Table contents: formation energy and mean nearest-neighbour distance of 17 crystals of two elements, from PBE calculations performed with GPAW.

\begin{tabular}{lrrr}
\hline
crystal & structure & formation energy (eV/atom) & mean nearest-neighbour distance (Å) \\
\hline
LaHg & CsCl type & -0.501 & 3.40 \\
K5Ag3 & P3m1 & 0.095 & 3.40 \\
LaMg3 & Fm-3m & -0.133 & 3.25 \\
MgHf & WC type & 0.150 & 3.05 \\
TiPd & CsCl type & -0.462 & 2.75 \\
ZnPt & P4/mmm & -0.555 & 2.69 \\
LaN & rock salt & -1.266 & 2.66 \\
NiPb2 & Pnnm & 0.072 & 2.64 \\
Ga7Te10 & R32 & -0.339 & 2.63 \\
Al2Mo & P6/mmm & -0.136 & 2.60 \\
Cu3Ir & Fm-3m & 0.197 & 2.55 \\
NiSe & NiAs type & -0.229 & 2.50 \\
AlCo & CsCl type & -0.586 & 2.47 \\
Si2Ge & I4\_1/amd & 0.027 & 2.39 \\
Si5C & P31m & 0.178 & 2.11 \\
ZrO2 & Pbcn & -3.427 & 2.05 \\
NbO2 & rutile & -2.541 & 2.03 \\
\hline
\end{tabular}

Among the listed crystals, formation energy is highest for Cu3Ir (0.197 eV/atom) and lowest for ZrO2 (-3.427 eV/atom). Mean nearest-neighbour distance and formation energy show no systematic correlation here.